The table lists the net spin moment per atom and Fermi velocity of 9 crystals of two elements, calculated with AM05 in Quantum ESPRESSO 7.5. Structural relaxation preceded these calculations and was performed with PBE. The mean atomic mass given in the table derives from the formula alone.

| crystal | structure | net moment per atom (μB) | mean Fermi velocity (×10⁵ m/s) | mean atomic mass (u) |
|---|---|---|---|---|
| MnTe | NiAs type | 0.00 | 3.0 | 91 |
| CrTe | NiAs type | 0.00 | 3.0 | 90 |
| NiAg | R-3m | 0.18 | 3.0 | 83 |
| MnNi | R-3m | 0.24 | 2.7 | 57 |
| MnB2 | P6/mmm | 0.60 | 4.5 | 26 |
| Co3Ir | R-3m | 1.39 | 2.9 | 92 |
| FePt | CsCl type | 1.72 | 2.9 | 125 |
| MnFe2 | Fmmm | 1.73 | 2.8 | 56 |
| FeCo | CsCl type | 2.23 | 3.2 | 57 |

In this table the mean atomic mass and the net spin moment per atom show no clear relation. Although their mean atomic mass is almost equal, 57 u for MnNi and 56 u for MnFe2, the two differ clearly in net spin moment per atom: 0.24 μB against 1.73 μB. Averaged over the 3 crystals that contain iron, the net spin moment per atom is 1.89 μB. Over the other crystals it is 0.40 μB.